**Calculated transverse speed of sound and mean nearest-neighbour distance for crystals of three elements**

The table below lists the transverse speed of sound and mean nearest-neighbour distance of 13 crystals of three elements, as calculated with PET-OMAD-S in UPET.

| crystal | transverse speed of sound (km/s) | mean nearest-neighbour distance (Å) |
|---|---|---|
| GaB12C2 (R-3m) | 7.6 | 1.689 |
| VSi3C4 (P3m1) | 5.8 | 1.894 |
| TiTaN (P31m) | 3.4 | 2.097 |
| PbZrO3 (cubic perovskite) | 3.1 | 2.241 |
| YInN2 (C2/m) | 3.6 | 2.348 |
| Al3AsP2 (I-4m2) | 3.8 | 2.389 |
| AlIn2P3 (P3m1) | 2.8 | 2.451 |
| MgSnAs2 (P3m1) | 1.9 | 2.583 |
| CuAgI2 (P-4m2) | 1.2 | 2.641 |
| Re6WMo (P-6m2) | 2.1 | 2.725 |
| ScAlPd2 (Heusler) | 2.1 | 2.730 |
| Li4IBr3 (Pm-3m) | 2.1 | 2.779 |
| Ca2PI (R-3m) | 2.5 | 2.949 |

The mean nearest-neighbour distance ranges from 1.689 Å for GaB12C2 to 2.949 Å for Ca2PI. The mean nearest-neighbour distance and the transverse speed of sound tend to move in opposite directions: where the mean nearest-neighbour distance is larger, the transverse speed of sound is usually lower. Compare Ca2PI with MgSnAs2. The mean nearest-neighbour distance is larger for Ca2PI (2.949 Å, against 2.583 Å), while the transverse speed of sound of Ca2PI is higher (2.5 km/s, against 1.9 km/s).